For 8 crystals of space group R3m that contain oxygen, the maximum atomic spin moments were calculated with Quantum ESPRESSO 7.5 at the PBE level and are given in the table. The geometries were taken from earlier relaxations with PBEsol. The column of mean atomic mass is derived from the formula of each crystal rather than calculated. Calculations of this kind do not show whether all of these crystals can be made. Some of them exist only on paper.

```
crystal      mean atomic mass (u)  max. spin moment of an atom (μB)
CoPdTeO                      77.2                             1.924
RuBiO3                       71.6                             0.220
HfFeNO                       66.1                             2.733
HfCrNO                       65.1                             0.966
NaLiTa3MnO8                  54.0                             3.613
Li2Ta3MnO8                   52.8                             3.639
LiMn3Fe2O8                   29.4                             3.110
Li2Nb3MnO8                   34.0                             3.466
```

Of all crystals in the table, Li2Ta3MnO8 has the largest maximum atomic spin moment, at 3.639 μB. RuBiO3 has the smallest, at 0.220 μB. For most crystals in the table, a larger maximum atomic spin moment corresponds to a lower mean atomic mass. This does not hold for NaLiTa3MnO8 and LiMn3Fe2O8: NaLiTa3MnO8 has the larger maximum atomic spin moment of the two, 3.613 μB compared with 3.110 μB, while its mean atomic mass of 54.0 u is higher than the 29.4 u of LiMn3Fe2O8. The 4 crystals that contain manganese have a mean maximum atomic spin moment of 3.457 μB. For the others, the mean is 1.461 μB.